# Longitudinal speed of sound and elastic constant C33 of crystals of two elements

For 9 crystals of two elements, we calculated the longitudinal speed of sound and elastic constant C33 with HSE06, using the unnamed plane-wave code, and collect the results here.

```
crystal           longitudinal speed of sound (km/s)  C33 (GPa)
In2Rh (P4/mmm)                                 4.447     225.11
Cr2N (P-31m)                                   8.734     435.81
IrPb (NiAs type)                               3.701     266.47
Ti3N2 (R-3m)                                   9.278     480.67
Lu2C (R-3m)                                    3.909     142.91
Al3Co (P6_3/mmc)                               7.571     314.87
Y2C (R-3m)                                     5.092     117.64
VN (WC type)                                  10.991    1054.62
V2In (I4/mmm)                                  6.027     214.26
```

Of all entries, VN has the highest longitudinal speed of sound, at 10.991 km/s, and IrPb the lowest, at 3.701 km/s. Looking across the table, longitudinal speed of sound and elastic constant C33 mostly move together, a higher longitudinal speed of sound usually meaning a higher elastic constant C33.

Compare Y2C and IrPb: Y2C has the higher longitudinal speed of sound, 5.092 km/s against 3.701 km/s, yet its elastic constant C33 of 117.64 GPa is lower than the 266.47 GPa found for IrPb. Taken as a group, the 3 crystals that contain nitrogen have a mean longitudinal speed of sound of 9.668 km/s, while the others have one of 5.125 km/s.